This log entry collects the formation energy and mean nearest-neighbour distance of 8 crystals that contain sulfur, calculated at the PBE+D3(BJ) level in GPAW.

| crystal | structure | formation energy (eV/atom) | mean nearest-neighbour distance (Å) |
|---|---|---|---|
| Re4Te3S5 | Pm | −0.255 | 2.457 |
| VW3Se6S2 | Pm | −0.678 | 2.469 |
| Zr2Sn3Se5S5 | P3m1 | −0.892 | 2.627 |
| Ta2SeS3 | P3m1 | −1.075 | 2.489 |
| HfTeS2 | P2_1/m | −1.188 | 2.579 |
| Zr2TiSnS8 | P2/m | −1.299 | 2.510 |
| ZrS2 | fluorite | −1.463 | 2.680 |
| Zr4HfSe5S5 | P3m1 | −1.518 | 2.601 |

Set side by side, formation energy and mean nearest-neighbour distance mostly run against each other, a higher formation energy going with a smaller mean nearest-neighbour distance. An exception is Zr2Sn3Se5S5 against Zr2TiSnS8. Its formation energy is higher (−0.892 eV/atom against −1.299 eV/atom), yet its mean nearest-neighbour distance is larger (2.627 Å against 2.510 Å). The largest mean nearest-neighbour distance in the table belongs to ZrS2 (2.680 Å), the smallest mean nearest-neighbour distance to Re4Te3S5 (2.457 Å).